We calculated the maximum gap near the Fermi level and maximum atomic spin moment of 11 point defects in crystals that contain chromium with r2SCAN+rVV10, using the unnamed code. The table collects the results. Structure relaxation was done separately, with r2SCAN.

\begin{tabular}{lrrrr}
\hline
crystal & crystal structure & defect & max. gap near the Fermi level (eV) & max. spin moment of an atom (μB) \\
\hline
Li2CrO4 & Cmcm & 25\% V & 2.448 & 0.26 \\
CrFeO3 & R-3 & Cd-doped, cell of 40 atoms & 0.780 & 3.78 \\
Cr2F5 & C2/c & Cr vacancy (6-fold site), cell of 27 atoms & 0.644 & 2.51 \\
CsCrS2 & R-3m & Sb-doped, cell of 28 atoms & 0.808 & 2.90 \\
CrPb2O5 & C2/m & Cr-on-Pb antisite (5-fold site), cell of 32 atoms & 0.827 & 2.36 \\
Na2CrO4 & Cmcm & Na vacancy (4-fold site), cell of 27 atoms & 2.990 & 0.09 \\
ZnCr2O4 & I4\_1/amd & P-doped, cell of 28 atoms & 0.920 & 2.45 \\
LiCr3O8 & Pnnm & Mg-doped, cell of 48 atoms & 1.094 & 2.33 \\
LiCrSi2O6 & C2/c & Si-on-Cr antisite, cell of 40 atoms & 1.242 & 3.06 \\
NaCrS2 & R-3m & Cr vacancy, cell of 27 atoms & 1.344 & 2.63 \\
Sr2CrClO4 & Pbcm & O vacancy (site 2 of 2), cell of 31 atoms & 1.345 & 1.86 \\
\hline
\end{tabular}

Crystals with a larger maximum atomic spin moment mostly have a smaller maximum gap near the Fermi level. The Cr vacancy in Cr2F5 and the Si-on-Cr antisite in LiCrSi2O6 are one counterexample. The maximum atomic spin moment of the Si-on-Cr antisite in LiCrSi2O6 (3.06 μB) is larger than that of the Cr vacancy in Cr2F5 (2.51 μB), but the maximum gap near the Fermi level of the Si-on-Cr antisite in LiCrSi2O6 (1.242 eV) is larger than that of the Cr vacancy in Cr2F5 (0.644 eV). Compare the Cr vacancy in NaCrS2 with the Cr-on-Pb antisite in CrPb2O5 as well. The maximum atomic spin moment is larger for the Cr vacancy in NaCrS2 (2.63 μB) than for the Cr-on-Pb antisite in CrPb2O5 (2.36 μB), and still the maximum gap near the Fermi level of the Cr vacancy in NaCrS2 is larger: 1.344 eV against 0.827 eV. The maximum gap near the Fermi level ranges from 0.644 eV for the Cr vacancy in Cr2F5 up to 2.990 eV for the Na vacancy in Na2CrO4.